Below are calculated values of the formation energy, density and volume per atom for 16 crystals that contain zirconium. The method is PBEsol, and the program is GPAW. Unlike the other columns, the mean atomic mass needs no calculation. The formula gives it.

```
crystal,structure,formation energy (eV/atom),mean atomic mass (u),density (g/cm³),volume per atom (Å³)
ZrCu2Pd,P4/mmm,-0.1369,81.2,9.13,14.761
Zr6TiTe2,P-62m,-0.4847,94.5,7.39,21.231
Zr10AlSi6Sn,P-31m,-0.7585,68.1,6.14,18.413
Zr5Bi4,P6_3/mcm,-0.4309,143.6,10.34,23.054
ZrSiO4,P2,-2.9957,30.6,3.02,16.784
Sr3Sc2ZrO9,P-3m1,-3.0024,39.2,4.73,13.768
Zr2Ga6C,Fm-3m,0.0609,68.1,7.00,16.152
Zr10ZnCdPb6,P-31m,-0.3953,129.6,9.96,21.619
ZrCo6PtGe5,P-6m2,-0.3136,77.2,9.89,12.956
ZrHfSn2O6,Pmm2,-2.4956,60.3,7.11,14.081
ZrTi3N4,P-6m2,-1.7864,36.4,6.08,9.938
BaZrS3,P6_3/mmc,-1.8392,64.9,4.42,24.418
CsRbZrF6,P-3m1,-3.4279,47.1,4.28,18.273
BaSrZrTiO6,F-43m,-3.2823,46.0,5.77,13.229
ZrTi2Si2,I4/mmm,-0.7343,48.6,4.96,16.294
ZrTiSn2O6,P4mm,-2.4199,47.3,5.84,13.432
```

For Zr2Ga6C the formation energy is 0.0609 eV/atom. No crystal in the table goes above that. For CsRbZrF6 it is −3.4279 eV/atom, and none goes below. A rough rule holds in this set. A higher formation energy tends to come with a higher mean atomic mass. Treat it as a tendency only. Not every pair follows the trend. For Zr2Ga6C the formation energy is 0.0609 eV/atom and the mean atomic mass is 68.1 u. For Zr5Bi4 they are −0.4309 eV/atom and 143.6 u. So Zr2Ga6C has the higher formation energy, but its mean atomic mass is lower. Now group the crystals. Take the 5 that contain oxygen. Their formation energy averages −2.8392 eV/atom. For the rest, the average is −0.9315 eV/atom.